Crystals of space group P2_1/c: density and effective electron mass

I calculated the density and effective electron mass of 8 crystals of space group P2_1/c with r2SCAN, using VASP 6.6.1, and collected the results in the table below.

| crystal | density (g/cm³) | electron mass (mₑ) |
|---|---|---|
| KAuCl4 | 3.70 | 0.91 |
| K2GeBr6 | 3.70 | 0.56 |
| CaCdC2O6 | 3.71 | 0.77 |
| K2SnBr6 | 3.71 | 0.66 |
| NaTeHO4 | 3.82 | 0.56 |
| Na3LuF6 | 4.36 | 0.56 |
| Rb2SnI6 | 4.36 | 0.56 |
| Zn2SiSnO6 | 6.45 | 0.27 |

For the 3 crystals that contain tin, the density averages 4.84 g/cm³, against 3.86 g/cm³ for the remaining ones. On the whole, a larger effective electron mass goes with a lower density in this table. Against this tendency, the density of CaCdC2O6 (3.71 g/cm³) is higher than that of K2GeBr6 (3.70 g/cm³), although CaCdC2O6 has a larger effective electron mass (0.77 mₑ against 0.56 mₑ).